## Static permittivity and minimum optical phonon frequency of crystals that contain zirconium, calculated values

The table lists the static permittivity and minimum optical phonon frequency of 12 crystals that contain zirconium, calculated with PBEsol in Quantum ESPRESSO.

| crystal | static relative permittivity | min. optical phonon at Γ (cm⁻¹) |
|---|---|---|
| ZrSi5N8 (I-4) | 16.32 | 49.3 |
| Zr3N4 (I-43d) | 18.69 | 60.2 |
| Ba3ZrHf2O9 (P4/mmm) | 45.68 | 67.5 |
| ZrGe2SnO6 (R3m) | 15.78 | 82.5 |
| ZrHfO4 (I4_1/a) | 51.50 | 86.2 |
| ZrHfO4 (P2_1/c) | 30.70 | 87.5 |
| Ba2ZrTiO6 (P4mm) | 55.22 | 88.8 |
| Zr3HfO8 (P-42m) | 52.13 | 99.5 |
| Li2ZrO3 (C2/c) | 28.86 | 103.0 |
| ZrO2 (P2_1/c) | 20.54 | 107.3 |
| ZrHfO4 (I-4m2) | 14.11 | 127.5 |
| ZrBN2Cl (I-4m2) | 18.76 | 166.7 |

ZrBN2Cl has the highest minimum optical phonon frequency in the table, and ZrSi5N8 has the lowest minimum optical phonon frequency. In this table, the minimum optical phonon frequency and the static permittivity vary largely independently of each other. Although their minimum optical phonon frequency is almost equal, at 86.2 cm⁻¹ for ZrHfO4 (I4_1/a) and 87.5 cm⁻¹ for ZrHfO4 (P2_1/c), the two differ clearly in static permittivity: 51.50 against 30.70.